Summary of distance to the site's neighbours and maximum gap near the Fermi level across point defects in crystals that contain nitrogen

For 8 point defects in crystals that contain nitrogen, the table lists distance to the site's neighbours and maximum gap near the Fermi level. These are calculated values, obtained with PBEsol in VASP.

| crystal | crystal structure | defect | mean distance to neighbours (Å) | max. gap near the Fermi level (eV) |
|---|---|---|---|---|
| Al3Ga2P4N | Cm | Sn-doped, cell of 30 atoms | 2.48 | 1.0 |
| Sc3AlN4 | R-3m | Cd-doped, cell of 32 atoms | 2.28 | 0.4 |
| GaN | wurtzite | As-doped, cell of 36 atoms | 2.26 | 1.2 |
| Mg3H3N | Pm-3m | Cd-doped, cell of 28 atoms | 2.18 | 2.3 |
| GaAl3N4 | Pm | 8.33% Sc | 2.05 | 3.5 |
| Al2GaInN4 | P3m1 | Mg-doped, cell of 32 atoms | 2.05 | 1.5 |
| Si3N4 | I-43d | 12.5% C | 1.82 | 2.6 |
| AlBN2 | P3m1 | Si-doped, −2% biaxial strain in the (0001) plane, cell of 32 atoms | 1.75 | 3.0 |

The table suggests that the maximum gap near the Fermi level tends to be smaller in crystals whose distance to the site's neighbours is larger, at least as a rule. GaAl3N4 with 8.33% Sc has a larger distance to the site's neighbours than Si3N4 with 12.5% C (2.05 Å against 1.82 Å), but its maximum gap near the Fermi level, 3.5 eV, is larger than that of Si3N4 with 12.5% C, 2.6 eV. Of all the crystals here, GaAl3N4 with 8.33% Sc has the largest maximum gap near the Fermi level (3.5 eV) and Cd-doped Sc3AlN4 the smallest (0.4 eV).